**Results for crystals that contain palladium: Poisson's ratio, maximum zone-centre phonon frequency without LO shift and elastic constant C12**

Calculations with PET-OMat-S in UPET give the Poisson's ratio, maximum zone-centre phonon frequency without LO shift and elastic constant C12 for each of the 19 crystals that contain palladium in the table.

```json
[
  {"crystal": "PdPt3Bi8", "structure": "R-3", "Poisson's ratio": 0.386, "max. phonon at Γ, no LO shift (cm⁻¹)": 136.92, "C12 (GPa)": 54},
  {"crystal": "HfPdBi", "structure": "I4mm", "Poisson's ratio": 0.395, "max. phonon at Γ, no LO shift (cm⁻¹)": 148.63, "C12 (GPa)": 86},
  {"crystal": "SrZrPd2Bi2", "structure": "R3m", "Poisson's ratio": 0.290, "max. phonon at Γ, no LO shift (cm⁻¹)": 182.43, "C12 (GPa)": 47},
  {"crystal": "Zr2ZnPd", "structure": "P4/mmm", "Poisson's ratio": 0.395, "max. phonon at Γ, no LO shift (cm⁻¹)": 185.81, "C12 (GPa)": 101},
  {"crystal": "InCuPd2", "structure": "I4/mmm", "Poisson's ratio": 0.347, "max. phonon at Γ, no LO shift (cm⁻¹)": 193.46, "C12 (GPa)": 103},
  {"crystal": "PdPt3", "structure": "Cu3Au type", "Poisson's ratio": 0.413, "max. phonon at Γ, no LO shift (cm⁻¹)": 195.24, "C12 (GPa)": 211},
  {"crystal": "Pd2Ir7", "structure": "P-31m", "Poisson's ratio": 0.283, "max. phonon at Γ, no LO shift (cm⁻¹)": 196.88, "C12 (GPa)": 195},
  {"crystal": "FePd6Sb", "structure": "P4/mmm", "Poisson's ratio": 0.349, "max. phonon at Γ, no LO shift (cm⁻¹)": 202.43, "C12 (GPa)": 127},
  {"crystal": "HfFePd6", "structure": "P4/mmm", "Poisson's ratio": 0.306, "max. phonon at Γ, no LO shift (cm⁻¹)": 202.81, "C12 (GPa)": 136},
  {"crystal": "CuPd2Sb", "structure": "P3m1", "Poisson's ratio": 0.393, "max. phonon at Γ, no LO shift (cm⁻¹)": 209.08, "C12 (GPa)": 85},
  {"crystal": "InCuPd2", "structure": "P3m1", "Poisson's ratio": 0.379, "max. phonon at Γ, no LO shift (cm⁻¹)": 217.29, "C12 (GPa)": 93},
  {"crystal": "Ni3PdPt4", "structure": "P4mm", "Poisson's ratio": 0.346, "max. phonon at Γ, no LO shift (cm⁻¹)": 238.87, "C12 (GPa)": 182},
  {"crystal": "Fe5Pd4Pt", "structure": "P4/mmm", "Poisson's ratio": 0.278, "max. phonon at Γ, no LO shift (cm⁻¹)": 242.89, "C12 (GPa)": 35},
  {"crystal": "PdRuGe", "structure": "half-Heusler", "Poisson's ratio": 0.358, "max. phonon at Γ, no LO shift (cm⁻¹)": 243.23, "C12 (GPa)": 162},
  {"crystal": "Cu7Pd", "structure": "Fm-3m", "Poisson's ratio": 0.343, "max. phonon at Γ, no LO shift (cm⁻¹)": 259.86, "C12 (GPa)": 123},
  {"crystal": "NiPd", "structure": "P-3m1", "Poisson's ratio": 0.369, "max. phonon at Γ, no LO shift (cm⁻¹)": 265.75, "C12 (GPa)": 150},
  {"crystal": "MnFe3Ni3Pd", "structure": "P4mm", "Poisson's ratio": 0.319, "max. phonon at Γ, no LO shift (cm⁻¹)": 267.84, "C12 (GPa)": 66},
  {"crystal": "CaPd4O8", "structure": "R-3m", "Poisson's ratio": 0.315, "max. phonon at Γ, no LO shift (cm⁻¹)": 529.47, "C12 (GPa)": 81},
  {"crystal": "YPd4B", "structure": "P6/mmm", "Poisson's ratio": 0.333, "max. phonon at Γ, no LO shift (cm⁻¹)": 586.53, "C12 (GPa)": 105}
]
```

In this table, the elastic constant C12 and the Poisson's ratio show no clear relation to each other. A mean elastic constant C12 of 62 GPa is found for the 3 crystals that contain bismuth, against 122 GPa for the remaining ones.